Formation energy, band gap, density of states near the Fermi level and mean nearest-neighbour distance for a set of crystals of space group P4/nmm

For 6 crystals of space group P4/nmm, we collect here the formation energy, band gap, density of states near the Fermi level and mean nearest-neighbour distance as obtained from TPSS calculations carried out in VASP.

| crystal | formation energy (eV/atom) | band gap (eV) | DOS within 0.2 eV of the Fermi level (states/eV per atom) | mean nearest-neighbour distance (Å) |
|---|---|---|---|---|
| TiTaN | -0.816 | 0.0 | 0.94 | 2.213 |
| TaNbN | -0.726 | 0.0 | 0.60 | 2.239 |
| ThAl2Au2 | -0.695 | 0.0 | 0.40 | 2.698 |
| TaAlN | -0.594 | 0.0 | 0.36 | 2.310 |
| TaCrN | -0.799 | 0.0 | 0.36 | 2.106 |
| TaMoN | -0.805 | 0.0 | 0.26 | 2.196 |

On the whole, the mean nearest-neighbour distance is larger where the formation energy is higher, although the trend is not strict. An example of an exception is provided by TaCrN and TiTaN. The formation energy is higher for TaCrN (-0.799 eV/atom) than for TiTaN (-0.816 eV/atom), but the mean nearest-neighbour distance is smaller for TaCrN, at 2.106 Å against 2.213 Å. The largest mean nearest-neighbour distance in the table belongs to ThAl2Au2 (2.698 Å), and the smallest to TaCrN (2.106 Å).